Films that contain iridium compared by density of states near the Fermi level and work function

This memo covers 6 films that contain iridium. Their density of states near the Fermi level and work function come from PBEsol calculations run in PySCF 2.15.1 and are given in the table that follows. Before these calculations, all structures had been relaxed with PBE.

| crystal | film | DOS within 0.2 eV of the Fermi level (states/eV per atom) | work function (eV) |
|---|---|---|---|
| IrTe2(100) | 10 Å, Te at the surface | 0.520 | 4.80 |
| Al4Cu3Ir2(100) | 9 Å, Ir at the surface | 0.471 | 5.12 |
| NiPdIr(0001) | 13 Å, Pd at the surface | 1.435 | 5.15 |
| Ir3Te4Se2(100) | 10 Å, Se at the surface | 0.671 | 5.22 |
| Ir3Te4S2(100) | 10 Å, S at the surface | 0.660 | 5.33 |
| NiIr2(0001) | 13 Å, Ir at the surface | 1.448 | 5.84 |

The table shows a positive tendency between density of states near the Fermi level and work function. A higher density of states near the Fermi level mostly comes with a larger work function. A counterexample: NiPdIr(0001) (density of states near the Fermi level 1.435 states/eV per atom, work function 5.15 eV) and Ir3Te4S2(100) (density of states near the Fermi level 0.660 states/eV per atom, work function 5.33 eV). The density of states near the Fermi level of NiPdIr(0001) is higher, yet its work function is smaller.